Crystals of space group P-43m that contain selenium compared by bulk modulus, band gap, mean nearest-neighbour distance and formation energy

The following table gives calculated bulk modulus, band gap, mean nearest-neighbour distance and formation energy for 12 crystals of space group P-43m that contain selenium. The calculations used PBE and were carried out in VASP 6.6.1.

```
crystal      bulk modulus (GPa)  band gap (eV)  mean nearest-neighbour distance (Å)  formation energy (eV/atom)
Mg3ZnSe4                  47.93            2.1                                 2.54                      -1.108
NbAu3Se4                  31.12            0.4                                 2.55                      -0.367
Zn4Te3Se                  45.79            0.9                                 2.58                      -0.509
ZnHg3Se4                  45.63            0.0                                 2.58                      -0.317
Cd4SeS3                   51.51            0.9                                 2.59                      -0.626
Cd4Se3S                   47.01            0.6                                 2.62                      -0.621
Mg4TeSe3                  42.04            2.1                                 2.63                      -1.144
CdHg3Se4                  43.09            0.0                                 2.70                      -0.305
NaLi4Ag3Se4               40.21            0.7                                 2.72                      -0.775
Hg4TeSe3                  40.07            0.0                                 2.75                      -0.187
Na3Li4AgSe4               31.34            1.8                                 2.77                      -0.994
Rb4SeS4                   12.97            1.5                                 2.83                      -0.673
```

Splitting the table by whether the crystals contain mercury gives a mean band gap of 0.0 eV for those 3 crystals and 1.2 eV for the rest. In most rows, a larger band gap is paired with a lower formation energy. Treat this as a tendency, not a rule. When Zn4Te3Se and NaLi4Ag3Se4 are compared, the tendency is reversed: Zn4Te3Se has the larger band gap, 0.9 eV against 0.7 eV, yet its formation energy is higher, -0.509 eV/atom against -0.775 eV/atom.